The table below lists 9 crystals of space group R3m with their Poisson's ratio, elastic constant C33, density and Young's modulus, all calculated with PET-MAD-S 1.6 in UPET.

```
crystal	Poisson's ratio	C33 (GPa)	density (g/cm³)	Young's modulus (GPa)
TaNb3WC5	0.2857	387.44	10.539	343.33
Re3MoTe4S4	0.2975	112.59	8.300	85.02
VGe2Sb	0.3151	85.23	6.683	60.93
In5Sb2As2P	0.3014	96.02	5.464	60.82
Ga5Sb3P2	0.2482	124.60	5.084	86.92
NbSiC2	0.2874	386.83	4.937	248.75
Al7Sb6As	0.2743	104.74	4.129	71.57
Al3Ga2As3P2	0.2486	147.09	3.853	107.34
Na2Zr3Cl8	0.3173	49.59	3.224	36.50
```

Of all entries, TaNb3WC5 has the highest elastic constant C33 (387.44 GPa), while the elastic constant C33 of Na2Zr3Cl8 is lowest (49.59 GPa). There is a tendency for the elastic constant C33 to be higher where the Young's modulus is higher. An exception to this is VGe2Sb compared with In5Sb2As2P. Its Young's modulus is higher (60.93 GPa against 60.82 GPa), and still its elastic constant C33 (85.23 GPa) is lower than that of In5Sb2As2P (96.02 GPa). For the 4 crystals that contain antimony, the mean elastic constant C33 comes to 102.65 GPa, compared with 216.71 GPa for all other entries.